**How crystals that contain carbon compare: minimum direct gaps**

Below are calculated minimum direct gaps for 16 crystals that contain carbon. The calculations used PBEsol and ran in Quantum ESPRESSO. These calculations start from structures that were already relaxed with PBE. The mean atomic mass is simply worked out from the chemical formula, not from the calculations.

<table>
<tr><th>crystal</th><th>structure</th><th>minimum direct gap (eV)</th><th>mean atomic mass (u)</th></tr>
<tr><td>CsY2AsC</td><td>P4mm</td><td>0.4</td><td>79.5</td></tr>
<tr><td>Ag2CO3</td><td>C2/m</td><td>0.4</td><td>46.0</td></tr>
<tr><td>HfSiC2</td><td>Pm</td><td>0.5</td><td>57.6</td></tr>
<tr><td>CaSc2CO2</td><td>I4/mmm</td><td>0.6</td><td>29.0</td></tr>
<tr><td>GePbCO6</td><td>P2</td><td>1.0</td><td>43.1</td></tr>
<tr><td>ZrSiC2</td><td>R3m</td><td>1.0</td><td>35.8</td></tr>
<tr><td>HfSiC2</td><td>P6_3mc</td><td>1.0</td><td>57.6</td></tr>
<tr><td>Rb2PtC2</td><td>P-3m1</td><td>1.1</td><td>78.0</td></tr>
<tr><td>TiSiC2</td><td>R3m</td><td>1.3</td><td>25.0</td></tr>
<tr><td>Cs2PdC2</td><td>P-3m1</td><td>1.7</td><td>79.3</td></tr>
<tr><td>SiC</td><td>R-3m</td><td>1.7</td><td>20.0</td></tr>
<tr><td>SiC</td><td>R3m</td><td>2.8</td><td>20.0</td></tr>
<tr><td>CaCN2</td><td>R-3m</td><td>4.3</td><td>20.0</td></tr>
<tr><td>BaMgC2O6</td><td>R-3c</td><td>4.5</td><td>28.2</td></tr>
<tr><td>Na2MgC2O6</td><td>R-3</td><td>4.5</td><td>17.3</td></tr>
<tr><td>CO2</td><td>P3_221</td><td>6.2</td><td>14.7</td></tr>
</table>

In most cases, the crystal with the higher mean atomic mass has the smaller minimum direct gap. Cs2PdC2 and CaSc2CO2 go against the trend. The mean atomic mass is 79.3 u for Cs2PdC2 and 29.0 u for CaSc2CO2. But the minimum direct gap is 1.7 eV for Cs2PdC2 and 0.6 eV for CaSc2CO2, so it is larger for Cs2PdC2.

Keep in mind that a calculated crystal is not always a real one. These results do not show whether each can be made, and some exist only on paper.